Crystals of space group Pnnm that contain silicon, calculated mean nearest-neighbour distance and lattice parameter b

The table lists the mean nearest-neighbour distance and lattice parameter b of 8 crystals of space group Pnnm that contain silicon, calculated with r2SCAN in VASP 6.6.1.

| crystal | mean nearest-neighbour distance (Å) | b (Å) |
|---|---|---|
| SiC | 1.75 | 5.5495 |
| Al2SiO5 | 1.70 | 7.8925 |
| Pd2Si | 2.43 | 7.2287 |
| PtSi2 | 2.39 | 6.0489 |
| SiGe | 2.37 | 6.7482 |
| MgSi2B2 | 2.09 | 7.1746 |
| SiN | 1.74 | 7.2024 |
| SiSn | 2.47 | 7.2885 |

Of the crystals listed, Al2SiO5 has the largest lattice parameter b (7.8925 Å) and SiC the smallest lattice parameter b (5.5495 Å). In these data, the lattice parameter b gives no clear indication of the mean nearest-neighbour distance.